Calculated here with r2SCAN+D3(BJ) in GPAW: density and mean nearest-neighbour distance of 9 crystals of space group Pm, one row per crystal.

```
crystal      density (g/cm³)  mean nearest-neighbour distance (Å)
In8Te3Se3S2            5.391                                2.659
HfPtTeSe3              8.475                                2.572
NbW3Se8                8.417                                2.549
TiPtTeSe3              7.434                                2.503
NbW2MoTe3S5            7.283                                2.493
Al8Te3Se3S2            3.528                                2.463
Ga8Te3Se3S2            4.969                                2.453
Zn4TeSe2S              5.290                                2.405
MgSnO2                 4.638                                2.028
```

Set side by side, mean nearest-neighbour distance and density mostly move in the same direction, a larger mean nearest-neighbour distance going with a higher density. An exception is In8Te3Se3S2 against NbW3Se8. Its mean nearest-neighbour distance is larger (2.659 Å against 2.549 Å), yet its density is lower (5.391 g/cm³ against 8.417 g/cm³). One more exception: Al8Te3Se3S2 has a larger mean nearest-neighbour distance than Zn4TeSe2S (2.463 Å against 2.405 Å), and yet its density of 3.528 g/cm³ is lower than Zn4TeSe2S's 5.290 g/cm³. Down one group of the periodic table: Al8Te3Se3S2 2.463 Å, Ga8Te3Se3S2 2.453 Å, In8Te3Se3S2 2.659 Å. The mean nearest-neighbour distance neither rises nor falls all the way. Range of mean nearest-neighbour distance: from 2.028 Å for MgSnO2 up to 2.659 Å for In8Te3Se3S2.